Below are 12 films that contain germanium. Their density of states near the Fermi level and work function come from calculations with LDA, run in VASP 6.6.1. Before these calculations, each structure had been relaxed with PBE.

```json
[
  {"crystal": "Pd2SiGe(100)", "crystal structure": "Pmn2_1", "film": "3.5 Å", "DOS within 0.2 eV of the Fermi level (states/eV per atom)": 0.281, "work function (eV)": 5.14},
  {"crystal": "W5Si5Ge3Sn2(100)", "crystal structure": "–", "film": "8 Å, Sn at the surface", "DOS within 0.2 eV of the Fermi level (states/eV per atom)": 0.554, "work function (eV)": 4.79},
  {"crystal": "SiGe2Pb(11-20)", "crystal structure": "R3m", "film": "12.7 Å", "DOS within 0.2 eV of the Fermi level (states/eV per atom)": 0.315, "work function (eV)": 4.75},
  {"crystal": "FeGe(001)", "crystal structure": "P2_13", "film": "4.7 Å", "DOS within 0.2 eV of the Fermi level (states/eV per atom)": 0.834, "work function (eV)": 4.72},
  {"crystal": "Ni2SiGe(010)", "crystal structure": "Pmc2_1", "film": "5.7 Å", "DOS within 0.2 eV of the Fermi level (states/eV per atom)": 0.640, "work function (eV)": 4.71},
  {"crystal": "Ta2NbGe6(001)", "crystal structure": "C222", "film": "13.6 Å", "DOS within 0.2 eV of the Fermi level (states/eV per atom)": 0.650, "work function (eV)": 4.67},
  {"crystal": "WSiGe(010)", "crystal structure": "Fmm2", "film": "20.9 Å", "DOS within 0.2 eV of the Fermi level (states/eV per atom)": 0.464, "work function (eV)": 4.65},
  {"crystal": "TiSiGe(010)", "crystal structure": "Imm2", "film": "7.0 Å", "DOS within 0.2 eV of the Fermi level (states/eV per atom)": 0.617, "work function (eV)": 4.53},
  {"crystal": "Ta3Si4Ge2(001)", "crystal structure": "C222", "film": "20.0 Å", "DOS within 0.2 eV of the Fermi level (states/eV per atom)": 0.561, "work function (eV)": 4.52},
  {"crystal": "CaBe2Ge2(100)", "crystal structure": "P4/nmm", "film": "6.0 Å", "DOS within 0.2 eV of the Fermi level (states/eV per atom)": 0.397, "work function (eV)": 4.40},
  {"crystal": "LiMgAgGe(110)", "crystal structure": "–", "film": "9 Å, Mg at the surface", "DOS within 0.2 eV of the Fermi level (states/eV per atom)": 0.223, "work function (eV)": 3.86},
  {"crystal": "ZrGe(010)", "crystal structure": "Pnma", "film": "7.9 Å", "DOS within 0.2 eV of the Fermi level (states/eV per atom)": 0.545, "work function (eV)": 3.79}
]
```

For the density of states near the Fermi level, the two ends of the range are FeGe(001) and LiMgAgGe(110). FeGe(001) sits at the top with 0.834 states/eV per atom, and LiMgAgGe(110) sits at the bottom with 0.223 states/eV per atom. The density of states near the Fermi level does not follow the work function in any obvious way. Neither one rises or falls with the other across the table. Compare SiGe2Pb(11-20) with FeGe(001). With a work function of 4.75 eV and 4.72 eV, the two are close. With a density of states near the Fermi level of 0.315 states/eV per atom and 0.834 states/eV per atom, they are not.